**Calculated change in volume per atom and distance to the site's neighbours of point defects in crystals that contain zirconium**

For 7 point defects in crystals that contain zirconium, the change in volume per atom and distance to the site's neighbours were calculated with PET-OMat-S, using UPET, and the results are collected in the table.

```
crystal	crystal structure	defect	change in volume (%)	mean distance to neighbours (Å)
ZrSiC2	R3m	25% Sb	-0.109	2.15
NaZrAl4	Pm	In-doped, cell of 24 atoms	1.900	3.11
ZrNi2	cubic Laves	Ag-doped, cell of 24 atoms	2.302	2.55
ZrO2	P4_2/nmc	12.5% Nb, −0.5% biaxial strain in the (001) plane	-1.037	2.00
ZrHfN	Pmn2_1	12.5% C	0.689	2.28
ZrTiO4	Pmn2_1	V-doped, cell of 24 atoms	-0.303	1.92
ZrHfO4	Pc	6.25% F	0.331	2.20
```

The largest change in volume per atom in this set belongs to Ag-doped ZrNi2 (2.302 %) and the smallest to ZrO2 with 12.5% Nb (-1.037 %). The change in volume per atom and the distance to the site's neighbours move mostly in the same direction: a larger change in volume per atom usually goes with a larger distance to the site's neighbours. Ag-doped ZrNi2 and In-doped NaZrAl4 go against this tendency: Ag-doped ZrNi2 has the larger change in volume per atom (2.302 % against 1.900 %), yet its distance to the site's neighbours is smaller, 2.55 Å against 3.11 Å. Averaged over the 3 crystals that contain oxygen, the change in volume per atom is -0.336 %, and over the remaining ones it is 1.196 %.